The table gives calculated values of the effective hole mass, effective electron mass and minimum direct gap for 9 crystals that contain antimony. The calculations were done in GPAW with TASK. For the relaxation of the crystal structures, PBEsol was used, a different method from the one behind these values.

```
crystal                hole mass (mₑ)  electron mass (mₑ)  minimum direct gap (eV)
ZrCoSb (half-Heusler)           1.098               1.816                    2.189
Li3Sb (P6_3/mmc)                0.527               0.293                    2.989
Al2SbAs (P3m1)                  0.294               0.171                    1.619
Ca3SbN (Pm-3m)                  0.274               0.261                    1.404
MgSiSbN (P3m1)                  0.228               0.438                    1.391
Ga3SbP2 (I-4m2)                 0.192               0.214                    1.326
InAlSb2 (P3m1)                  0.192               0.120                    1.336
B3Sb2As (Imm2)                  0.182               0.282                    1.683
GaSb (zinc blende)              0.091               0.042                    0.890
```

As a rough trend, the effective hole mass is larger for crystals whose minimum direct gap is larger. B3Sb2As departs from this tendency: its minimum direct gap is larger than that of MgSiSbN (1.683 eV against 1.391 eV), yet its effective hole mass is smaller (0.182 mₑ against 0.228 mₑ). ZrCoSb has the largest effective hole mass in the table (1.098 mₑ), while the smallest effective hole mass belongs to GaSb (0.091 mₑ).